The table covers 16 crystals of two elements. For each one it lists the formation energy, mean nearest-neighbour distance, elastic constant C11 and Young's modulus, as calculated in UPET with PET-MAD-S 1.6.

```json
[
  {"crystal": "PtGe4", "structure": "P4/nbm", "formation energy (eV/atom)": 0.005, "mean nearest-neighbour distance (Å)": 2.600, "C11 (GPa)": 137.1, "Young's modulus (GPa)": 94},
  {"crystal": "NbZn2", "structure": "cubic Laves", "formation energy (eV/atom)": -0.255, "mean nearest-neighbour distance (Å)": 2.648, "C11 (GPa)": 277.0, "Young's modulus (GPa)": 188},
  {"crystal": "Ge3N4", "structure": "P6_3/m", "formation energy (eV/atom)": -0.190, "mean nearest-neighbour distance (Å)": 1.832, "C11 (GPa)": 294.0, "Young's modulus (GPa)": 213},
  {"crystal": "Nb2C", "structure": "CdI2 type", "formation energy (eV/atom)": -0.614, "mean nearest-neighbour distance (Å)": 2.196, "C11 (GPa)": 351.4, "Young's modulus (GPa)": 160},
  {"crystal": "SnSe", "structure": "rock salt", "formation energy (eV/atom)": -0.419, "mean nearest-neighbour distance (Å)": 3.015, "C11 (GPa)": 118.1, "Young's modulus (GPa)": 66},
  {"crystal": "Sr3In", "structure": "Fm-3m", "formation energy (eV/atom)": -0.199, "mean nearest-neighbour distance (Å)": 3.712, "C11 (GPa)": 22.6, "Young's modulus (GPa)": 19},
  {"crystal": "Ag3Au2", "structure": "R-3m", "formation energy (eV/atom)": -0.040, "mean nearest-neighbour distance (Å)": 2.903, "C11 (GPa)": 149.8, "Young's modulus (GPa)": 76},
  {"crystal": "NbN", "structure": "WC type", "formation energy (eV/atom)": -1.367, "mean nearest-neighbour distance (Å)": 2.237, "C11 (GPa)": 486.1, "Young's modulus (GPa)": 466},
  {"crystal": "InPd5", "structure": "R32", "formation energy (eV/atom)": -0.321, "mean nearest-neighbour distance (Å)": 2.787, "C11 (GPa)": 213.7, "Young's modulus (GPa)": 110},
  {"crystal": "Li3Ge", "structure": "Fm-3m", "formation energy (eV/atom)": -0.347, "mean nearest-neighbour distance (Å)": 2.681, "C11 (GPa)": 44.7, "Young's modulus (GPa)": 57},
  {"crystal": "ZnTe", "structure": "rock salt", "formation energy (eV/atom)": -0.260, "mean nearest-neighbour distance (Å)": 2.866, "C11 (GPa)": 103.3, "Young's modulus (GPa)": 80},
  {"crystal": "OsPb", "structure": "P2_13", "formation energy (eV/atom)": 1.131, "mean nearest-neighbour distance (Å)": 2.762, "C11 (GPa)": 205.5, "Young's modulus (GPa)": 108},
  {"crystal": "Ti4Al3", "structure": "P6_3/m", "formation energy (eV/atom)": -0.340, "mean nearest-neighbour distance (Å)": 2.720, "C11 (GPa)": 177.7, "Young's modulus (GPa)": 151},
  {"crystal": "SiGe", "structure": "wurtzite", "formation energy (eV/atom)": 0.026, "mean nearest-neighbour distance (Å)": 2.402, "C11 (GPa)": 151.3, "Young's modulus (GPa)": 122},
  {"crystal": "Hf3Ru2", "structure": "P6_3/m", "formation energy (eV/atom)": -0.256, "mean nearest-neighbour distance (Å)": 2.615, "C11 (GPa)": 176.1, "Young's modulus (GPa)": 87},
  {"crystal": "InSb", "structure": "wurtzite", "formation energy (eV/atom)": -0.229, "mean nearest-neighbour distance (Å)": 2.831, "C11 (GPa)": 73.4, "Young's modulus (GPa)": 53}
]
```

If we sort the table by Young's modulus, NbN comes out on top with 466 GPa and Sr3In at the bottom with 19 GPa. A higher Young's modulus usually goes with a higher elastic constant C11 in this table. This is a tendency, and it has exceptions. A counterexample is Ti4Al3, which has a higher Young's modulus than InPd5 (151 GPa against 110 GPa) and still an elastic constant C11 that is lower (177.7 GPa against 213.7 GPa). The mean Young's modulus is 271 GPa for the 3 crystals that contain niobium and 95 GPa for all the others.